Listed here are 13 crystals that contain oxygen together with their longitudinal speed of sound, Debye temperature and Poisson's ratio. The values were computed with MACE-MPA-0 in MACE.

```
crystal,longitudinal speed of sound (km/s),elastic Debye temperature (K),Poisson's ratio
CsRb5Br2O2 (I4/mmm),3.08,177,0.26
LiTaO3 (Cmcm),3.93,226,0.39
SrNb2PbO6 (Fm-3m),5.96,399,0.35
Ba2FeBiO6 (Fm-3m),5.30,402,0.27
Y2TaNbO8 (Pnc2),6.12,413,0.35
ScGaCu2O4 (C2/m),6.26,446,0.34
CsSe2O6 (Fd-3m),6.06,494,0.23
Hf2SiSnO8 (P-1),6.51,509,0.32
Na2Li2B2O5 (P1),6.32,513,0.30
Mg2ZnCdO4 (C2),6.43,519,0.30
MgZn3Si4O12 (C2),6.29,539,0.23
Ti3NbO8 (Cmmm),7.76,546,0.37
KSrNb2O6 (P4/mmm),7.39,572,0.28
```

Among these crystals the longitudinal speed of sound is highest for Ti3NbO8 (7.76 km/s) and lowest for CsRb5Br2O2 (3.08 km/s). In general, the Debye temperature is higher where the longitudinal speed of sound is higher. Compared with MgZn3Si4O12, Hf2SiSnO8 has a higher longitudinal speed of sound, 6.51 km/s against 6.29 km/s. Its Debye temperature, however, is lower: 509 K against 539 K.